Computed band gaps of crystals of space group P3m1

For 6 crystals of space group P3m1, band gaps were calculated with CAM-B3LYP in VASP 6.6.1. The table sums up what came out. Structural relaxation was done separately and earlier, with r2SCAN. Keep in mind that the mean atomic mass is taken from the formula rather than calculated.

| crystal | mean atomic mass (u) | band gap (eV) |
|---|---|---|
| YAgSe2 | 89 | 5.3 |
| ZnCd3Te2Se2 | 102 | 3.5 |
| YAgS2 | 65 | 6.0 |
| MgCd3Te2Se2 | 97 | 3.8 |
| Cd3HgTe2Se2 | 119 | 2.8 |
| YAgTe2 | 113 | 4.3 |

For band gap, the range runs from 2.8 eV for Cd3HgTe2Se2 up to 6.0 eV for YAgS2. In most cases a higher mean atomic mass goes along with a smaller band gap. YAgTe2 goes against this: its mean atomic mass is higher than that of ZnCd3Te2Se2 (113 u against 102 u), yet its band gap is larger (4.3 eV against 3.5 eV). For YAgS2 6.0 eV, YAgSe2 5.3 eV, YAgTe2 4.3 eV, with one element stepping down the periodic table, the band gap goes down at every step. For band gap, the mean is 3.4 eV across the 3 crystals that contain cadmium and 5.2 eV across the others.

Calculations like these do not tell us whether every one of these crystals can actually be made, and some exist only on paper.